The gap between filled and empty levels and maximum atomic spin moment of point defects in crystals that contain aluminium

For 14 point defects in crystals that contain aluminium, the gap between filled and empty levels and maximum atomic spin moment were calculated with SCAN using VASP 6.6.1, and the results are collected in the following table. Before these calculations, the structures had been relaxed with PBE.

| crystal | crystal structure | defect | gap between filled and empty levels (eV) | max. spin moment of an atom (μB) |
|---|---|---|---|---|
| Al4AsP3 | Amm2 | As vacancy, −1% biaxial strain in the (001) plane, cell of 31 atoms | 0.29 | 0.07 |
| AlN | P6_3/mmc | N interstitial, cell of 49 atoms | 1.03 | 0.29 |
| Li2Al3AgO6 | C2/m | Li-on-Al antisite (site 1 of 2), cell of 36 atoms | 0.00 | 0.32 |
| Al3InN4 | P-43m | N interstitial, cell of 33 atoms | 1.41 | 0.32 |
| Al3GaO6 | R3 | 16.7% Sn | 0.00 | 0.35 |
| ZnAl2Se4 | I-4 | Al vacancy (site 1 of 2), cell of 34 atoms | 0.23 | 0.39 |
| ScAlO3 | R32 | 16.7% F | 0.58 | 0.40 |
| AlBO3 | R-3c | Ge-doped, cell of 40 atoms | 1.15 | 0.41 |
| YScAlN3 | Pm | Al vacancy (6-fold site), cell of 23 atoms | 0.00 | 0.44 |
| AlBN2 | P-4m2 | Al vacancy, cell of 31 atoms | 0.36 | 0.49 |
| AlGaInN3 | Pmm2 | In vacancy (site 2 of 2), cell of 23 atoms | 0.44 | 0.53 |
| InAlN2 | P3m1 | In vacancy (site 3 of 3), cell of 35 atoms | 0.00 | 0.55 |
| Mg4NbAlO8 | I-4 | Mg vacancy, cell of 27 atoms | 0.90 | 0.68 |
| Al2O3 | R-3c | Zr-doped, cell of 40 atoms | 0.00 | 0.72 |

The largest maximum atomic spin moment in the table belongs to Zr-doped Al2O3 (0.72 μB), while the As vacancy in Al4AsP3 has the smallest (0.07 μB). For the crystals listed, the gap between filled and empty levels and the maximum atomic spin moment appear to vary independently of each other.